### Calculated bulk modulus, volume per atom and shear modulus of crystals that contain sulfur

I used UPET with PET-OMAD-S to calculate the bulk modulus, volume per atom and shear modulus of 9 crystals that contain sulfur. The table collects the results.

| crystal | structure | bulk modulus (GPa) | volume per atom (Å³) | shear modulus (GPa) |
|---|---|---|---|---|
| NbAg3Te2S2 | Cmm2 | 26 | 28.5 | 13 |
| Zn2Cd4Se3S3 | Pc | 58 | 24.4 | 19 |
| Zn4Te2SeS | R3m | 56 | 24.3 | 27 |
| TiSn3Se4S4 | Cm | 37 | 23.7 | 23 |
| Zn4CdSe4S | R3m | 61 | 22.8 | 25 |
| Zn4TeSeS2 | I-42m | 64 | 22.0 | 29 |
| NaSrLiGeS4 | I-4 | 39 | 21.7 | 13 |
| Zn5HgSe2S4 | Cm | 68 | 21.1 | 28 |
| TiS | NiAs type | 138 | 14.3 | 106 |

I find that a higher bulk modulus usually goes with a higher shear modulus here. I note Zn2Cd4Se3S3 and Zn4Te2SeS as one departure from the rule. The bulk modulus of Zn2Cd4Se3S3 (58 GPa) is higher than that of Zn4Te2SeS (56 GPa), and still its shear modulus, 19 GPa, is lower than 27 GPa. Whether all of these crystals can actually be made is not settled by calculations like these, and some exist only on paper.